## How films with (110) faces compare in band gap, electron affinity and ionisation energy

Each of the 6 films with (110) faces in this table has its band gap, electron affinity and ionisation energy from a BLYP calculation run in VASP 6.6.1. The structures themselves come from an earlier relaxation with PBE.

| crystal | crystal structure | film | band gap (eV) | electron affinity (eV) | ionisation energy (eV) |
|---|---|---|---|---|---|
| In2Ge2O7(110) | C2/m | 15.9 Å | 1.5 | 5.798 | 7.256 |
| HfPtSe2S2(110) | Imm2 | 5.3 Å | 0.3 | 5.048 | 5.307 |
| AlAs(110) | zinc blende | 6.1 Å | 0.5 | 4.625 | 5.118 |
| InSb(110) | zinc blende | 9.4 Å | 0.6 | 3.711 | 4.338 |
| ScBN2(110) | C2/m | 7.8 Å | 1.9 | 2.262 | 4.144 |
| YScN2(110) | P4/mmm | 11.8 Å | 0.2 | 2.805 | 2.993 |

The highest ionisation energy in the table belongs to In2Ge2O7(110), at 7.256 eV, and the lowest ionisation energy to YScN2(110), at 2.993 eV. Crystals with a larger electron affinity tend to have a higher ionisation energy as well. The rule does not hold for every pair. YScN2(110) has a larger electron affinity than ScBN2(110) (2.805 eV against 2.262 eV), yet a lower ionisation energy (2.993 eV against 4.144 eV).